Calculations with r2SCAN in the unnamed code supply the density of states near the Fermi level and volume per atom of the 12 crystals that contain aluminium gathered in the following table.

```
crystal            DOS within 0.2 eV of the Fermi level (states/eV per atom)  volume per atom (Å³)
AlCu2 (Cmcm)                                                           0.273                  12.3
Al2CuRu3 (P4/mmm)                                                      1.070                  13.1
Al2CuRh (C2/m)                                                         0.326                  13.6
AlRh (R-3m)                                                            0.655                  13.9
Al6RhIr (P-6m2)                                                        0.253                  14.3
Nb2AlC (P6_3/mmc)                                                      0.370                  14.5
Al4Cu (I4/mmm)                                                         0.317                  14.8
Al4Cu (I4/m)                                                           0.336                  15.0
ZnAl (R-3m)                                                            0.290                  15.3
Ti3Al2W (P4/mmm)                                                       0.592                  16.1
AlAg (I4_1/amd)                                                        0.340                  16.5
SrAl2Si2 (P-3m1)                                                       0.087                  22.6
```

At the top of the range in volume per atom stands SrAl2Si2 with 22.6 Å³, while AlCu2, with 12.3 Å³, sits at the bottom. Within this set, knowing the volume per atom gives no clear indication of the density of states near the Fermi level. On average, the volume per atom is 13.8 Å³ for the 5 crystals that contain copper, against 16.2 Å³ for the rest.